Calculated values of the minimum direct gap, surface energy and electron affinity are reported here for 12 films with (001) faces. All calculations used PBEsol as implemented in VASP.

```
crystal       crystal structure    film  minimum direct gap (eV)  surface energy (J/m²)  electron affinity (eV)
Ag2SeO4(001)               Fddd  15.7 Å                     0.43                   0.35                     5.8
NbNO(001)                P2_1/c   7.6 Å                     1.65                   1.61                     5.3
HfSe2(001)               P2_1/c   6.5 Å                     1.17                   0.43                     4.9
MoPbO4(001)              I4_1/a   9.0 Å                     2.59                   0.30                     4.5
TiSiO4(001)                P2/c   4.5 Å                     1.66                   1.33                     4.4
KSbF6(001)                Fm-3m  13.6 Å                     5.26                   0.07                     4.3
SiO2(001)                rutile  12.1 Å                     2.46                   2.90                     4.2
YWN3(001)                  C2/c   8.7 Å                     1.59                   1.65                     4.0
Pb2P2S7(001)                 C2   7.3 Å                     2.19                   0.14                     3.8
LiMgN(001)                 Pnma   7.5 Å                     0.45                   1.90                     2.7
ZrO2(001)              P4_2/mnm   6.5 Å                     4.03                   1.52                     2.5
SrCaSi(001)                Pnma  13.5 Å                     0.30                   0.71                     2.2
```

The largest electron affinity in the table belongs to Ag2SeO4(001) (5.8 eV). The smallest belongs to SrCaSi(001) (2.2 eV). No clear relation between surface energy and electron affinity is evident in this table.